# Calculated distance to the site's neighbours and change in volume per atom of point defects in crystals that contain zirconium

For 6 point defects in crystals that contain zirconium I have computed the distance to the site's neighbours and change in volume per atom with r2SCAN+D3(BJ), using GPAW. The results are collected in the table below.

```
crystal     crystal structure                      defect  mean distance to neighbours (Å)  change in volume (%)
ZrMoS4                  P-6m2  Br-doped, cell of 24 atoms                             2.64                  1.44
ZrHfTe2Se2              P-3m1  In-doped, cell of 24 atoms                             2.94                  1.52
ZrPtTeSe3                P3m1  Bi-doped, cell of 24 atoms                             2.73                 −0.69
ZrHfSe2S2               P-3m1   V-doped, cell of 24 atoms                             2.47                 −2.70
ZrCl3                P6_3/mcm                      25% Hf                             2.51                 −0.31
ZrHfS4                  P-3m1  Sb-doped, cell of 24 atoms                             2.93                  2.14
```

- Of the crystals in the table, Sb-doped ZrHfS4 has the largest change in volume per atom, 2.14 %, and V-doped ZrHfSe2S2 the smallest, −2.70 %.
- I find that distance to the site's neighbours and change in volume per atom tend to rise together: where the distance to the site's neighbours is larger, the change in volume per atom is usually larger as well.
- I note an exception in In-doped ZrHfTe2Se2 and Sb-doped ZrHfS4. Although In-doped ZrHfTe2Se2 has a larger distance to the site's neighbours (2.94 Å) than Sb-doped ZrHfS4 (2.93 Å), its change in volume per atom of 1.52 % is smaller than the 2.14 % found for Sb-doped ZrHfS4.